For this exercise I calculated the band gaps of 6 crystals of space group R-3m with WC, running GPAW 26.7.0, and collected the results in the table below. The crystal structures come from an earlier relaxation with LDA. The mean atomic mass in the table is not a result of the calculations. It follows from the formula alone.

```
crystal  band gap (eV)  mean atomic mass (u)
AlCu6Pt            0.0                  75.4
AlCu6Ir            0.0                  75.1
SnC                0.0                  65.4
BaSrO2             2.4                  64.2
GeC                0.4                  42.3
SiC                0.3                  20.0
```

A larger band gap tends to come with a lower mean atomic mass here, although the pattern is not strict. There are exceptions, such as BaSrO2 and SiC: BaSrO2 has the larger band gap (2.4 eV against 0.3 eV), yet its mean atomic mass is higher (64.2 u against 20.0 u). The series SiC 0.3 eV, GeC 0.4 eV, SnC 0.0 eV replaces one element by the next ones down its group. The band gap does not rise or fall consistently along it.